## Properties of crystals that contain yttrium: formation energy and mean nearest-neighbour distance

Listed here are 16 crystals that contain yttrium with their formation energy and mean nearest-neighbour distance. The values were calculated with SevenNet-0, using SevenNet. The mean atomic mass is not a calculated result but follows directly from the formula.

| crystal | structure | formation energy (eV/atom) | mean atomic mass (u) | mean nearest-neighbour distance (Å) |
|---|---|---|---|---|
| Y2O3 | P-3m1 | −3.5194 | 45.2 | 2.29 |
| Ce2LuYO6 | P3m1 | −3.4332 | 64.0 | 2.30 |
| Y7InO12 | Pm | −3.2476 | 46.5 | 2.25 |
| YTiO3 | R-3c | −3.1819 | 37.0 | 2.07 |
| Y2ScClO4 | P4/mmm | −3.1568 | 40.3 | 2.33 |
| YNbO4 | P-1 | −3.0904 | 41.0 | 2.00 |
| YHf2InO7 | C2 | −3.0545 | 61.2 | 2.02 |
| NaYSeS | Cm | −1.7868 | 55.7 | 2.83 |
| Y4ZnP4O | P-43m | −1.5351 | 56.1 | 2.28 |
| Y2TeSe2 | I-4m2 | −1.5346 | 92.7 | 2.83 |
| YAgTeO | R3m | −1.4535 | 85.1 | 2.58 |
| YAlSe3 | Imma | −1.1807 | 70.6 | 2.62 |
| Y3AlInN5 | Imm2 | −1.1219 | 47.9 | 2.30 |
| YRu2Si2 | I4/mmm | −0.9316 | 69.4 | 2.54 |
| YScGaInN4 | Pmm2 | −0.8397 | 46.8 | 2.24 |
| YAgAs2 | P4/nmm | −0.7660 | 86.7 | 2.84 |

There is a general tendency for the mean atomic mass to be higher in crystals with a larger mean nearest-neighbour distance. Compared with YHf2InO7, Y2ScClO4 has the larger mean nearest-neighbour distance (2.33 Å against 2.02 Å) and yet the lower mean atomic mass (40.3 u against 61.2 u). Of the crystals listed, YAgAs2 has the largest mean nearest-neighbour distance, at 2.84 Å, and YNbO4 the smallest, at 2.00 Å.